**Computed formation energy and effective electron mass of crystals of space group R-3 that contain fluorine**

We calculated the formation energy and effective electron mass of 6 crystals of space group R-3 that contain fluorine. The method was r2SCAN, and the program was VASP 6.6.1. The results are in the table. We did not calculate the mean atomic mass. We read it off the chemical formula.

| crystal | mean atomic mass (u) | formation energy (eV/atom) | electron mass (mₑ) |
|---|---|---|---|
| MoBiF6 | 52.4 | -2.5607 | 0.83 |
| TlAsF6 | 49.2 | -2.3365 | 0.90 |
| GaInF6 | 37.3 | -2.8563 | 0.51 |
| RbAsF6 | 34.3 | -2.6546 | 0.90 |
| KAsF6 | 28.5 | -2.6440 | 0.92 |
| MnNiF6 | 28.5 | -2.5251 | 4.33 |

MnNiF6 had the largest effective electron mass in the table, 4.33 mₑ. GaInF6 had the smallest, 0.51 mₑ. A higher mean atomic mass generally went with a smaller effective electron mass. This was a tendency, not a strict rule. Compare MoBiF6 with GaInF6. The mean atomic mass of MoBiF6 was 52.4 u, that of GaInF6 was 37.3 u. The effective electron mass came to 0.83 mₑ and 0.51 mₑ. So the effective electron mass of MoBiF6 was larger, against the tendency.